This entry covers 8 crystals of four elements. Their density, elastic constant C33 and minimum optical phonon frequency come from PET-OMAD-S+D3(BJ) calculations run in UPET 0.3.1. The mean atomic mass in the table is not a calculated result. It follows directly from the formula.

```
crystal             density (g/cm³)  C33 (GPa)  mean atomic mass (u)  min. optical phonon at Γ (cm⁻¹)
Sc2Ga3InN6 (P-3m1)             6.70      412.4                 41.50                            76.95
YScGa2N4 (R-3m)                6.35      374.6                 41.17                            86.82
Mo4TeSe3S4 (P3m1)              6.77       95.3                 73.05                            23.07
Cd5Te2Se2S (R3m)               5.82       82.8                100.73                            17.41
InCd2CuSe4 (I-42m)             5.92       75.5                 89.88                            42.14
KMgScN2 (P-4m2)                2.50       72.4                 27.27                            52.27
RbMg2AsSe (I-4m2)              3.12       69.7                 57.59                            23.28
MgCdPI (P3m1)                  4.25       38.6                 73.65                            31.32
```

Crystals with a higher density mostly have a higher elastic constant C33 as well. MgCdPI and KMgScN2 go against this: MgCdPI has a density of 4.25 g/cm³ and KMgScN2 one of 2.50 g/cm³, but the elastic constant C33 is 38.6 GPa for MgCdPI and 72.4 GPa for KMgScN2, so that of MgCdPI is lower.

For the 3 crystals that contain scandium, the mean elastic constant C33 is 286.5 GPa, while the other crystals average 72.4 GPa. Sc2Ga3InN6 has the highest elastic constant C33 in the table, at 412.4 GPa, and MgCdPI the lowest, at 38.6 GPa. Take Sc2Ga3InN6 and Mo4TeSe3S4: their density hardly differs (6.70 g/cm³ versus 6.77 g/cm³), yet their elastic constant C33 is 412.4 GPa and 95.3 GPa.